This table gathers calculated density, formation energy and mean nearest-neighbour distance for 9 crystals that contain silicon. The calculations were done in UPET with PET-OMat-S.

| crystal | structure | density (g/cm³) | formation energy (eV/atom) | mean nearest-neighbour distance (Å) |
|---|---|---|---|---|
| Pd8Si3Ge | Pm | 9.5 | -0.650 | 2.4422 |
| ZrHf2PdSi4 | Pm | 8.2 | -0.636 | 2.5478 |
| TiWSi2Ge2 | C2 | 8.1 | -0.282 | 2.5625 |
| MoSiGe | P4/nmm | 7.5 | -0.297 | 2.6154 |
| La2Fe3Ru3Si4 | P2/m | 7.5 | -0.543 | 2.5115 |
| NbMoSiC | P3m1 | 7.2 | -0.219 | 2.3123 |
| CoPdSi4 | R-3m | 5.3 | -0.341 | 2.3404 |
| SiGeSn2 | Pm | 4.8 | 0.096 | 2.5498 |
| Si2GeC5 | Cm | 4.1 | 0.262 | 1.7493 |

On the whole, the density goes down as the formation energy goes up: where the formation energy is higher, the density tends to be lower. TiWSi2Ge2 and CoPdSi4 go against this. Although TiWSi2Ge2 has the higher formation energy of the two, -0.282 eV/atom against -0.341 eV/atom, its density is higher, 8.1 g/cm³ against 5.3 g/cm³. The formation energy spans from -0.650 eV/atom for Pd8Si3Ge to 0.262 eV/atom for Si2GeC5.